The density and lattice parameter a shown here for 9 crystals of space group I4/mmm that contain germanium were obtained by calculation, with CHGNet 0.3.0 as the method and the chgnet package as the program. The mean atomic mass comes straight from the formula and is not an outcome of the calculations.

| crystal | density (g/cm³) | a (Å) | mean atomic mass (u) |
|---|---|---|---|
| WGe2 | 11.8 | 3.340 | 109.7 |
| LaCo2Ge2 | 7.8 | 4.075 | 80.4 |
| MoGe2 | 8.6 | 3.342 | 80.4 |
| LaNi2Ge2 | 7.6 | 4.207 | 80.3 |
| YNi2Ge2 | 7.2 | 4.040 | 70.3 |
| SrNi2Ge2 | 6.5 | 4.190 | 70.1 |
| CaMn2Ge2 | 5.6 | 3.998 | 59.0 |
| Ba2GeO4 | 6.3 | 4.043 | 58.8 |
| Ca2GeO4 | 4.2 | 3.787 | 31.0 |

The lattice parameter a and the density do not appear to be connected in any evident way here. Averaged over the 3 crystals that contain nickel, the lattice parameter a comes to 4.146 Å. For the remaining crystals the mean is 3.764 Å. The lattice parameter a spans from 3.340 Å for WGe2 up to 4.207 Å for LaNi2Ge2. WGe2 and MoGe2 have nearly the same lattice parameter a, 3.340 Å and 3.342 Å, yet their densities differ clearly: 11.8 g/cm³ against 8.6 g/cm³.